# Table of crystals of three elements with minimum direct gaps

The following table holds minimum direct gaps of 9 crystals of three elements, as computed with G0W0@PBE in VASP. The structures come from an earlier relaxation with PBE, a different method from the one used here. The mean atomic mass follows from the formula of each crystal and is no output of the calculations.

| crystal | mean atomic mass (u) | minimum direct gap (eV) |
|---|---|---|
| HfPbO3 (R3m) | 87 | 3.74 |
| Ge2TeS (Cm) | 76 | 0.89 |
| Rb5ICl4 (P4/mmm) | 70 | 6.23 |
| GeSnN2 (Ima2) | 55 | 2.21 |
| RbKCl2 (P4/mmm) | 49 | 7.67 |
| TiGe3O8 (Cmmm) | 33 | 1.19 |
| ZrSi3O8 (C222) | 25 | 6.76 |
| Mg3ZnO4 (C2/m) | 25 | 5.54 |
| Li6AsP (P-6m2) | 18 | 2.81 |

For the minimum direct gap, RbKCl2 leads the table with 7.67 eV, and Ge2TeS comes last with 0.89 eV. In this table the minimum direct gap and the mean atomic mass show no clear relation. Mean minimum direct gap: 1.43 eV for the 3 crystals that contain germanium, 5.46 eV for all others.